For 6 crystals of space group P4/nmm that contain ruthenium I calculated the maximum zone-centre phonon frequency without LO shift, lattice parameter c and minimum optical phonon frequency with PET-OMat-S, using UPET 0.3.1, and collected the results in the table below.

```
crystal	max. phonon at Γ, no LO shift (cm⁻¹)	c (Å)	min. optical phonon at Γ (cm⁻¹)
CoRuAs	309.36	5.955	119.4
TiRu	281.69	6.116	74.9
PdRuGe	269.29	6.423	54.6
CoRu	238.25	7.110	145.7
TaRuN	577.87	8.032	70.2
RuWN	680.59	8.854	88.3
```

If you sort by minimum optical phonon frequency, CoRu comes out on top with 145.7 cm⁻¹ and PdRuGe at the bottom with 54.6 cm⁻¹. Maximum zone-centre phonon frequency without LO shift and minimum optical phonon frequency don't seem to be connected in any obvious way here.